For 8 crystals that contain manganese, the table gives the bulk modulus, density and minimum optical phonon frequency as calculated with SevenNet-0 in SevenNet 0.13.0.

| crystal | structure | bulk modulus (GPa) | density (g/cm³) | min. optical phonon at Γ (cm⁻¹) |
|---|---|---|---|---|
| Mn2Co3Ni3 | P4mm | 106.2 | 8.6 | 104.05 |
| MnNi3 | Cu3Au type | 181.0 | 8.5 | 191.30 |
| MnFe5 | C2/m | 76.9 | 8.2 | 80.67 |
| Mn3CdTe4 | P-3m1 | 34.8 | 6.6 | 21.78 |
| Sr2ZrMnO6 | P4/mmm | 137.8 | 5.2 | -96.12 |
| ZrMnO3 | R3c | 142.3 | 5.1 | 116.02 |
| Sc3MnBC3 | Cm | 127.8 | 4.2 | 139.45 |
| MnAl3 | Cu3Au type | 85.5 | 4.0 | 139.08 |

Of all crystals in the table, Mn2Co3Ni3 has the highest density (8.6 g/cm³) and MnAl3 the lowest (4.0 g/cm³). Sorting by minimum optical phonon frequency does not bring the density values into any clear order.

The table reports imaginary phonon frequencies with a minus sign, so a negative entry tells us that this form of the structure is not stable.